For 15 crystals of space group P-43m, the lattice parameter a, band gap and density were computed at the PBE+D4 level in CP2K and are listed here.

\begin{tabular}{lrrr}
\hline
crystal & a (Å) & band gap (eV) & density (g/cm³) \\
\hline
Hg4TeSe3 & 6.296 & 0.00 & 7.76 \\
Hg4Te3Se & 6.489 & 0.00 & 7.68 \\
Zn4Te3O & 5.738 & 0.00 & 5.80 \\
B4Sb3P & 5.047 & 0.87 & 5.68 \\
Zn4Se3O & 5.409 & 0.28 & 5.40 \\
AlGa3Sb4 & 6.140 & 0.34 & 5.19 \\
Al3GaSb4 & 6.154 & 0.49 & 4.54 \\
Ga4AsP3 & 5.505 & 1.25 & 4.45 \\
Zn4S3O & 5.193 & 1.08 & 4.43 \\
B4SbP3 & 4.681 & 0.94 & 4.18 \\
BaNaIn3P4 & 6.408 & 0.00 & 3.97 \\
NaCaIn3P4 & 6.194 & 0.59 & 3.71 \\
AlGa3P4 & 5.447 & 1.64 & 3.70 \\
Al3BN4 & 4.190 & 3.37 & 3.34 \\
Al3GaP4 & 5.451 & 1.67 & 2.81 \\
\hline
\end{tabular}

At the top of the range for lattice parameter a was Hg4Te3Se with 6.489 Å. At the bottom was Al3BN4 with 4.190 Å. The band gap and the lattice parameter a mostly moved in opposite directions: where the band gap was larger, the lattice parameter a was usually smaller.

Al3GaP4 and B4Sb3P went against the tendency. The band gap was larger for Al3GaP4 (1.67 eV) than for B4Sb3P (0.87 eV), while the lattice parameter a of Al3GaP4 (5.451 Å) was larger than that of B4Sb3P (5.047 Å). Averaged over the 3 crystals that contain boron, the lattice parameter a was 4.639 Å. For the remaining crystals the mean was 5.869 Å.